For this exercise, the mean nearest-neighbour distance, Young's modulus and bulk modulus of 9 crystals that contain tellurium were calculated with PET-MAD-S 1.6, using UPET 0.3.1, and collected in the table below. We obtained the mean atomic mass from the formula of each crystal, not from the calculations.

| crystal | mean nearest-neighbour distance (Å) | Young's modulus (GPa) | bulk modulus (GPa) | mean atomic mass (u) |
|---|---|---|---|---|
| PdPtTe4 (P2_1/c) | 2.765 | 34.0 | 75 | 135 |
| Zn8Cd2TeSeS8 (Pm) | 2.371 | 71.2 | 66 | 61 |
| GaCuTeS (Cc) | 2.369 | 76.6 | 64 | 73 |
| NbMoTe3 (P2_1/m) | 2.725 | 81.7 | 59 | 114 |
| Zn4Te2SeS (Cm) | 2.448 | 68.9 | 55 | 78 |
| Mg3Zn5Te8 (Pmm2) | 2.677 | 47.7 | 42 | 89 |
| MgZnHgTe3 (C222_1) | 2.733 | 42.7 | 41 | 112 |
| Hf2Sn2TeSe2S5 (P1) | 2.599 | 59.1 | 40 | 87 |
| Ga2TeSeS (Cc) | 2.390 | 50.0 | 30 | 76 |

Knowing the bulk modulus of a crystal in this set did not tell us much about its Young's modulus. The bulk modulus was highest for PdPtTe4 and lowest for Ga2TeSeS, with values of 75 GPa and 30 GPa.